**Point defects in crystals that contain silicon: calculated maximum gap near the Fermi level and maximum atomic spin moment**

The table lists the maximum gap near the Fermi level and maximum atomic spin moment of 6 point defects in crystals that contain silicon, calculated at the LDA level with CP2K.

```
crystal	crystal structure	defect	max. gap near the Fermi level (eV)	max. spin moment of an atom (μB)
SiGeO4	I-4	In-doped, +2.25% biaxial strain in the (001) plane, cell of 24 atoms	3.99	0.2
Si2GeN4	P2_1/m	C-doped, cell of 28 atoms	2.77	0.7
Si5GeN8	I-4	Si vacancy (site 1 of 2), cell of 55 atoms	3.14	0.7
Si2GeO6	C2	Sb-doped, cell of 36 atoms	2.70	0.5
SnSiO4	I4_1/amd	Sn vacancy, cell of 35 atoms	2.62	0.0
Zr2SiGeO8	P-4m2	Sb-doped, cell of 24 atoms	3.12	0.4
```

Of all entries, In-doped SiGeO4 shows the largest maximum gap near the Fermi level, 3.99 eV, whereas the maximum gap near the Fermi level of the Sn vacancy in SnSiO4, 2.62 eV, is the smallest. No consistent trend connects the maximum atomic spin moment with the maximum gap near the Fermi level in the present data.